# Crystals that contain germanium: effective electron mass and minimum direct gap

For 15 crystals that contain germanium we compute the effective electron mass and minimum direct gap with r2SCAN+rVV10, using VASP, and collect the results in the table below. The crystal structures used here come from an earlier relaxation with PBEsol.

```
crystal	structure	electron mass (mₑ)	minimum direct gap (eV)
Li2GeS3	Cc	1.12	3.0
Zn2GeO3	Cm	0.49	2.0
Si2GeN4	R3m	0.37	3.2
ZrHfGe2O8	I-4m2	0.52	5.0
LiGeBO4	I-4	0.58	5.6
SiGeO4	P2_12_12	0.35	4.1
SiGeSn2N4	Pmc2_1	0.28	1.4
HfGeO4	I-4m2	0.50	3.9
Mg2TiGeO6	R3	1.54	3.8
Hf3Ge3N8	C2	0.61	2.1
GeSn3O8	Cmmm	0.21	1.5
SiGe5N8	I-4	0.26	2.6
TaInGe2O6	P4/mmm	0.28	1.9
Au2GeS3	Cc	0.14	0.4
Cu2GeS3	Cc	0.12	0.4
```

On the whole, the minimum direct gap grows with the effective electron mass, although the trend admits exceptions. One exception concerns Hf3Ge3N8 and SiGeO4: Hf3Ge3N8 has the larger effective electron mass, 0.61 mₑ compared with 0.35 mₑ, but its minimum direct gap, 2.1 eV, is smaller than the 4.1 eV of SiGeO4.

These calculations leave open whether each of the crystals can actually be made, and some are known only on paper.